### Volume per atom and Fermi velocity of crystals that contain tungsten

Here we have 13 crystals that contain tungsten, and the table gives their volume per atom and Fermi velocity as we calculate them with PBE in GPAW.

| crystal | structure | volume per atom (Å³) | mean Fermi velocity (×10⁵ m/s) |
|---|---|---|---|
| TiWN2 | P-3m1 | 9.942 | 4.113 |
| WMoC2 | P-6m2 | 10.454 | 5.252 |
| TaWN2 | Pmm2 | 10.608 | 5.035 |
| Mn2WSn | Heusler | 14.147 | 2.827 |
| VWSi2 | Pmm2 | 14.160 | 3.539 |
| ZrWC | P3m1 | 14.446 | 2.054 |
| MnAl2W | P4/mmm | 14.513 | 3.578 |
| AlOs2W | Heusler | 14.604 | 3.286 |
| IrW | P4/mmm | 15.113 | 7.744 |
| VW | R-3m | 15.239 | 4.402 |
| AgW | Pmma | 16.605 | 4.262 |
| TaW | Cmme | 17.070 | 5.720 |
| HfWSi | P3m1 | 18.016 | 3.254 |

The volume per atom runs from 9.942 Å³ for TiWN2 up to 18.016 Å³ for HfWSi. Sorting by Fermi velocity doesn't sort the crystals by volume per atom in any clear way.